Table of volume per atom and effective hole mass for crystals that contain tin

Volume per atom and effective hole mass, calculated with r2SCAN in VASP, for 13 crystals that contain tin. Values are below.

| crystal | structure | volume per atom (Å³) | hole mass (mₑ) |
|---|---|---|---|
| Sn2Sb2O7 | Fd-3m | 13.227 | 2.572 |
| HfSi2SnO8 | Cm | 10.092 | 2.120 |
| SiSn3O8 | Cmmm | 10.952 | 1.545 |
| CsSnF3 | R3c | 22.817 | 1.293 |
| ZnCdSnO3 | Pmm2 | 17.356 | 1.032 |
| CdSnSe2 | R3m | 29.514 | 0.704 |
| Li2MgSnSe4 | Pc | 25.837 | 0.644 |
| PtSnSeS3 | Ima2 | 23.071 | 0.562 |
| Li2SnTe3 | Cc | 32.752 | 0.464 |
| MgAg2SnSe4 | I-4 | 27.358 | 0.308 |
| Ge2SnTe2Se | P3m1 | 28.176 | 0.203 |
| Si4GeSn | P3m1 | 22.753 | 0.172 |
| MgSnPbTe3 | P3m1 | 31.279 | 0.166 |

Largest value of effective hole mass is for Sn2Sb2O7 (2.572 mₑ). Smallest is for MgSnPbTe3 (0.166 mₑ). Volume per atom and effective hole mass tend to move in opposite directions here. There are exceptions. CdSnSe2 is an exception with respect to Si4GeSn. Its volume per atom is larger (29.514 Å³ against 22.753 Å³), but its effective hole mass is larger (0.704 mₑ against 0.172 mₑ). 4 crystals contain oxygen. Their mean effective hole mass is 1.817 mₑ. The others average 0.502 mₑ.